The table lists the elastic constant C44, elastic constant C11 and minimum direct gap of 15 crystals that contain tin, as calculated with r2SCAN in the unnamed plane-wave code.

| crystal | structure | C44 (GPa) | C11 (GPa) | minimum direct gap (eV) |
|---|---|---|---|---|
| Si5SnC6 | P3m1 | 142 | 449.64 | 2.78 |
| Mg2SnO4 | spinel | 106 | 214.12 | 2.73 |
| HfSi2SnO8 | I-4m2 | 104 | 420.73 | 3.68 |
| Mg4SiSnO8 | F-43m | 103 | 255.40 | 3.97 |
| SiSnC2 | P3m1 | 100 | 351.67 | 2.62 |
| Sn3N4 | I-43d | 83 | 121.02 | 0.54 |
| MgZnSn2O6 | R3 | 54 | 308.68 | 2.84 |
| Cd2SnO4 | spinel | 47 | 191.23 | 0.81 |
| Mg2Sn | antifluorite | 40 | 87.87 | 2.01 |
| BaSnO2 | P4mm | 39 | 96.28 | 1.67 |
| Sn3N4 | P6_3/m | 36 | 165.54 | 0.54 |
| SnSO | P2_13 | 22 | 142.63 | 0.73 |
| CsSnF3 | cubic perovskite | 12 | 88.43 | 1.77 |
| Cs2SnCl6 | Fm-3m | 8 | 18.21 | 3.19 |
| RbSnI3 | cubic perovskite | 4 | 41.88 | 0.47 |

A tendency is seen for the elastic constant C44 to be higher in crystals whose elastic constant C11 is higher. An exception is SiSnC2: its elastic constant C11 is higher than that of Mg2SnO4 (351.67 GPa against 214.12 GPa), yet its elastic constant C44 is lower (100 GPa against 106 GPa).

Averaged over the 4 crystals that contain silicon, the elastic constant C44 is 112 GPa. Over the other crystals it is 41 GPa. Among the crystals listed, the elastic constant C44 is highest for Si5SnC6 at 142 GPa and lowest for RbSnI3 at 4 GPa.